For 10 crystals of space group P4/mmm that contain oxygen, we calculated the elastic constant C44 and Young's modulus using SevenNet-0 as implemented in SevenNet 0.13.0, and the results are collected here.

```
crystal,C44 (GPa),Young's modulus (GPa)
NaInO,21.3,64.7
BaFeCO2,36.6,119.6
LaTiSeO2,15.8,121.4
MgZnCd2O4,57.5,133.5
Sr2ScBiO6,26.1,136.7
Sr2ZrIrO6,45.6,163.7
Sr2HfRuO6,59.6,186.6
Ba2ZrSnO6,80.9,213.7
SrCaGe2O6,121.5,267.5
WMoO6,57.0,281.6
```

The Young's modulus ranges from 64.7 GPa for NaInO to 281.6 GPa for WMoO6. Crystals with a higher Young's modulus tend to have a higher elastic constant C44 as well. For Sr2ZrIrO6 and MgZnCd2O4 the pattern is reversed: Sr2ZrIrO6 leads in Young's modulus (163.7 GPa against 133.5 GPa), yet its elastic constant C44 is lower (45.6 GPa against 57.5 GPa).

Some of the crystals considered here exist only on paper, and calculations like these cannot show whether all of them can be made.